**Bulk modulus and elastic constant C33 for a set of crystals of space group R-3m that contain fluorine**

Below are 16 crystals of space group R-3m that contain fluorine with their bulk modulus and elastic constant C33, as calculated using UPET with PET-MAD-S 1.6.

```
crystal     bulk modulus (GPa)  C33 (GPa)
Cs2HF                     15.3       22.4
BaSrI2F2                  15.6       17.9
K4AsF                     19.1       40.9
RbClF2                    25.1       72.3
BaPbCl2F2                 36.4       39.1
Ag2BrF                    52.3       49.8
NaSbF4                    56.0       64.5
NaLi4F5                   66.0      140.9
NaAsF4                    66.4       82.7
NaInF4                    69.2       89.1
La2CF                     69.9      113.7
LaYCF                     72.9      124.9
Li4AgF5                   74.0      163.3
SrPbF4                    74.3      111.5
BaCdF4                    76.4      125.0
Zr2HfMoF12                84.9       92.6
```

Of all entries, Zr2HfMoF12 has the highest bulk modulus at 84.9 GPa, while Cs2HF has the lowest at 15.3 GPa. Elastic constant C33 and bulk modulus tend to rise together here, with some exceptions. One exception: NaLi4F5 has the higher elastic constant C33 (140.9 GPa against 92.6 GPa for Zr2HfMoF12), yet its bulk modulus (66.0 GPa) is lower than that of Zr2HfMoF12 (84.9 GPa).